### Substitution energy and density of states near the Fermi level computed for a set of magnesium-doped crystals

The table lists substitution energy and density of states near the Fermi level for 10 magnesium-doped crystals, calculated with PBEsol in VASP 6.6.1.

| crystal | crystal structure | defect | substitution energy (eV) | DOS within 0.4 eV of the Fermi level (states/eV per atom) |
|---|---|---|---|---|
| Ti5Ge3 | P6_3/mcm | Mg-doped, cell of 32 atoms | 1.605 | 0.8 |
| Zr5Pb3 | P6_3/mcm | Mg-doped, cell of 32 atoms | 1.397 | 0.7 |
| ScCo3B2 | P6/mmm | Mg-doped, cell of 36 atoms | 1.761 | 0.6 |
| TiSi | Cmmm | Mg-doped, cell of 32 atoms | 1.603 | 0.6 |
| Ti7TaSi8 | Pmmm | Mg-doped, cell of 32 atoms | 1.605 | 0.6 |
| Ta2AgSb3 | P-4m2 | Mg-doped, cell of 24 atoms | -0.299 | 0.5 |
| In | I4/mmm | Mg-doped, cell of 27 atoms | -0.172 | 0.4 |
| Ca3NbO4 | Pm-3m | Mg-doped, cell of 32 atoms | 0.849 | 0.4 |
| LiHg3 | P6_3/mmc | Mg-doped, +1.2% biaxial strain in the (0001) plane, cell of 24 atoms | 0.288 | 0.3 |
| Si3C | R3m | Mg-doped, cell of 28 atoms | -1.003 | 0.2 |

On the whole, substitution energy and density of states near the Fermi level rise together in this table: where the substitution energy is higher, the density of states near the Fermi level is mostly higher too. A departure from this pattern is seen for Mg-doped ScCo3B2 and Mg-doped Zr5Pb3. Their substitution energies are 1.761 eV and 1.397 eV, so Mg-doped ScCo3B2 has the higher substitution energy, but the densities of states near the Fermi level are 0.6 states/eV per atom and 0.7 states/eV per atom, so the density of states near the Fermi level of Mg-doped ScCo3B2 is lower. The comparison of Mg-doped LiHg3 with Mg-doped Ta2AgSb3 also runs against the tendency. The substitution energy of Mg-doped LiHg3 is higher (0.288 eV versus -0.299 eV), but its density of states near the Fermi level is lower (0.3 states/eV per atom versus 0.5 states/eV per atom). The mean density of states near the Fermi level is 0.7 states/eV per atom for the 3 crystals that contain titanium and 0.4 states/eV per atom for all other entries. All defects considered here are neutral. Their energies refer to atoms exchanged with the pure elements.